## Band gaps of crystals of space group Cm

Calculated band gaps of 10 crystals of space group Cm (PBEsol, Quantum ESPRESSO). Before these calculations, each structure was relaxed with PBE. The mean atomic mass is not calculated but follows from the formula.

| crystal | band gap (eV) | mean atomic mass (u) |
|---|---|---|
| AlGaInSb3 | 0.0 | 96 |
| Sc3AlO6 | 3.6 | 26 |
| AlGaInP3 | 1.4 | 51 |
| BaSrTi2O6 | 2.3 | 42 |
| ScGaInN3 | 1.5 | 45 |
| Si2SnPb5 | 0.0 | 151 |
| AlGaInAs3 | 0.2 | 73 |
| AlGaIn2Se6 | 0.4 | 80 |
| In5BN6 | 0.0 | 56 |
| Zn6CdHgSe8 | 0.3 | 84 |

Where the mean atomic mass is higher, the band gap is mostly smaller. The trend does not hold for Zn6CdHgSe8 and In5BN6. Zn6CdHgSe8 has the higher mean atomic mass, 84 u against 56 u, but its band gap is larger, 0.3 eV against 0.0 eV. Along AlGaInP3 1.4 eV, AlGaInAs3 0.2 eV, AlGaInSb3 0.0 eV, where one element descends its group, the band gap falls steadily.